# Crystals of space group R-3m that contain copper: formation energy and maximum atomic spin moment

The following table gives formation energy and maximum atomic spin moment for 13 crystals of space group R-3m that contain copper. These are calculated values, obtained with the unnamed code at the PBEsol level. Mean atomic mass is included for reference. It is set by the formula and is not a calculated quantity.

```
crystal    mean atomic mass (u)  formation energy (eV/atom)  max. spin moment of an atom (μB)
CoNiCu4                   61.97                      0.6246                               1.4
FeCu                      59.70                      0.1626                               2.3
CoCu3                     62.39                      0.0794                               1.6
AlCoCu2                   53.25                      0.0699                               1.6
Co2Ni2Cu                  59.76                      0.0541                               1.6
Co6Cu                     59.59                      0.0456                               1.7
FeCuSe2                   69.33                     −0.0601                               2.6
Al2Co3Cu3                 52.68                     −0.1203                               1.3
NiCuO2                    38.56                     −0.7315                               0.8
Zn2Cu3O5                  40.14                     −0.7688                               0.5
LiCuO2                    25.62                     −1.0804                               0.9
MgCuO2                    29.96                     −1.5160                               0.6
Mg6CuO7                   22.95                     −2.4067                               0.6
```

For maximum atomic spin moment, the extremes are FeCuSe2 at 2.6 μB and Zn2Cu3O5 at 0.5 μB, the former being the largest and the latter the smallest in the table. Crystals whose maximum atomic spin moment is larger mostly show a higher mean atomic mass as well.

This does not hold for every pair. FeCu has the larger maximum atomic spin moment (2.3 μB against 1.6 μB for CoCu3), yet its mean atomic mass is lower: 59.70 u against 62.39 u. Co6Cu and CoNiCu4 are a further exception: Co6Cu has the larger maximum atomic spin moment (1.7 μB against 1.4 μB), yet its mean atomic mass, at 59.59 u, is lower than that of CoNiCu4 at 61.97 u. The 5 crystals that contain oxygen have a mean maximum atomic spin moment of 0.7 μB, against 1.8 μB for the remainder.